**Basal-plane Drude plasma energy, minimum optical phonon frequency, basal-plane product of resistivity and mean free path and linear thermal expansion coefficient at 300 K across crystals of two elements**

This covers 7 crystals of two elements. For each one the table gives basal-plane Drude plasma energy, minimum optical phonon frequency, basal-plane product of resistivity and mean free path and linear thermal expansion coefficient at 300 K, calculated with PBEsol in VASP 6.6.1.

| crystal | basal-plane Drude plasma energy (eV) | min. optical phonon at Γ (cm⁻¹) | basal-plane product of resistivity and mean free path (×10⁻¹⁶ Ω m²) | linear thermal expansion at 300 K (×10⁻⁶/K) |
|---|---|---|---|---|
| In3Pd2 (P-3m1) | 6.06 | 90.2 | 13.04 | 14 |
| LiAg (I4_1/amd) | 6.25 | 112.8 | 11.99 | 23 |
| Hf2Hg (I4/mmm) | 4.32 | 89.5 | 11.47 | 8 |
| TaMo2 (I4/mmm) | 7.41 | 168.0 | 8.27 | 5 |
| Al3Cu (I4/mmm) | 10.61 | 118.0 | 5.95 | 20 |
| CuRu (WC type) | 7.94 | 126.0 | 4.14 | 10 |
| IrRu (P4/mmm) | 10.07 | 158.3 | 3.85 | 6 |

If you sort by basal-plane product of resistivity and mean free path, the minimum optical phonon frequency mostly drops as you go. A larger basal-plane product of resistivity and mean free path tends to mean a lower minimum optical phonon frequency. Compare TaMo2 with CuRu. TaMo2 has a larger basal-plane product of resistivity and mean free path (8.27 ×10⁻¹⁶ Ω m² against 4.14 ×10⁻¹⁶ Ω m²). Its minimum optical phonon frequency, though, is higher: 168.0 cm⁻¹ against 126.0 cm⁻¹. The highest minimum optical phonon frequency in the table belongs to TaMo2 (168.0 cm⁻¹). The lowest belongs to Hf2Hg (89.5 cm⁻¹).